Listed below are the maximum gap near the Fermi level, change in volume per atom and distance to the site's neighbours of 20 point defects in crystals that contain sulfur. All values were obtained from calculations with LDA in CP2K 2026.2.

```json
[
  {"crystal": "Zn3SeS2", "crystal structure": "P3m1", "defect": "12.5% N", "max. gap near the Fermi level (eV)": 1.5, "change in volume (%)": -4.23, "mean distance to neighbours (Å)": 1.94},
  {"crystal": "Ga4In4Se7S", "crystal structure": "P3m1", "defect": "25% Zn", "max. gap near the Fermi level (eV)": 0.2, "change in volume (%)": -2.68, "mean distance to neighbours (Å)": 2.38},
  {"crystal": "Cr2CdS4", "crystal structure": "spinel", "defect": "12.5% Co", "max. gap near the Fermi level (eV)": 0.2, "change in volume (%)": -1.44, "mean distance to neighbours (Å)": 2.26},
  {"crystal": "MoS2", "crystal structure": "P6_3/mmc", "defect": "6.25% P", "max. gap near the Fermi level (eV)": 0.4, "change in volume (%)": -1.00, "mean distance to neighbours (Å)": 2.40},
  {"crystal": "CdZnS2", "crystal structure": "P-4m2", "defect": "Ag-doped, cell of 32 atoms", "max. gap near the Fermi level (eV)": 1.1, "change in volume (%)": -0.89, "mean distance to neighbours (Å)": 2.45},
  {"crystal": "NaYS2", "crystal structure": "R-3m", "defect": "25% Cd", "max. gap near the Fermi level (eV)": 1.5, "change in volume (%)": -0.49, "mean distance to neighbours (Å)": 2.82},
  {"crystal": "Cd4SeS3", "crystal structure": "P3m1", "defect": "6.25% Al", "max. gap near the Fermi level (eV)": 0.8, "change in volume (%)": -0.27, "mean distance to neighbours (Å)": 2.38},
  {"crystal": "Mo3SeS5", "crystal structure": "Cm", "defect": "6.67% Cl", "max. gap near the Fermi level (eV)": 0.6, "change in volume (%)": -0.24, "mean distance to neighbours (Å)": 2.47},
  {"crystal": "Cd4Se3S", "crystal structure": "Pm", "defect": "8.33% As", "max. gap near the Fermi level (eV)": 0.3, "change in volume (%)": -0.23, "mean distance to neighbours (Å)": 2.55},
  {"crystal": "Ga2SeS", "crystal structure": "R3m", "defect": "7.14% Cd", "max. gap near the Fermi level (eV)": 0.8, "change in volume (%)": -0.04, "mean distance to neighbours (Å)": 2.53},
  {"crystal": "Zn2SeS", "crystal structure": "I-42m", "defect": "25% P", "max. gap near the Fermi level (eV)": 1.4, "change in volume (%)": 0.15, "mean distance to neighbours (Å)": 2.29},
  {"crystal": "ZnAl2S4", "crystal structure": "I-4", "defect": "10% Ge", "max. gap near the Fermi level (eV)": 1.8, "change in volume (%)": 0.97, "mean distance to neighbours (Å)": 2.38},
  {"crystal": "Sn3SeS5", "crystal structure": "P3m1", "defect": "5% Cl", "max. gap near the Fermi level (eV)": 0.6, "change in volume (%)": 1.19, "mean distance to neighbours (Å)": 2.74},
  {"crystal": "Zn5Se2S3", "crystal structure": "R3m", "defect": "6.67% Ga", "max. gap near the Fermi level (eV)": 1.1, "change in volume (%)": 1.37, "mean distance to neighbours (Å)": 2.48},
  {"crystal": "Mg2InCuS4", "crystal structure": "I-42m", "defect": "Ag-doped, cell of 32 atoms", "max. gap near the Fermi level (eV)": 1.0, "change in volume (%)": 1.72, "mean distance to neighbours (Å)": 2.47},
  {"crystal": "Mg3Zn5S8", "crystal structure": "Pm", "defect": "Cd-doped, cell of 32 atoms", "max. gap near the Fermi level (eV)": 2.1, "change in volume (%)": 1.74, "mean distance to neighbours (Å)": 2.49},
  {"crystal": "SnS2", "crystal structure": "CdI2 type", "defect": "Bi-doped, cell of 27 atoms", "max. gap near the Fermi level (eV)": 0.3, "change in volume (%)": 2.57, "mean distance to neighbours (Å)": 2.92},
  {"crystal": "Cd6SeS5", "crystal structure": "Cm", "defect": "Te-doped, cell of 24 atoms", "max. gap near the Fermi level (eV)": 0.7, "change in volume (%)": 2.69, "mean distance to neighbours (Å)": 2.73},
  {"crystal": "ZnCdSeS", "crystal structure": "R3m", "defect": "I-doped, cell of 28 atoms", "max. gap near the Fermi level (eV)": 1.0, "change in volume (%)": 3.88, "mean distance to neighbours (Å)": 2.84},
  {"crystal": "Pb2SeS", "crystal structure": "P4/mmm", "defect": "25% I", "max. gap near the Fermi level (eV)": 0.2, "change in volume (%)": 5.37, "mean distance to neighbours (Å)": 3.14}
]
```

The values of the maximum gap near the Fermi level and of the distance to the site's neighbours show no evident relation to each other in this table.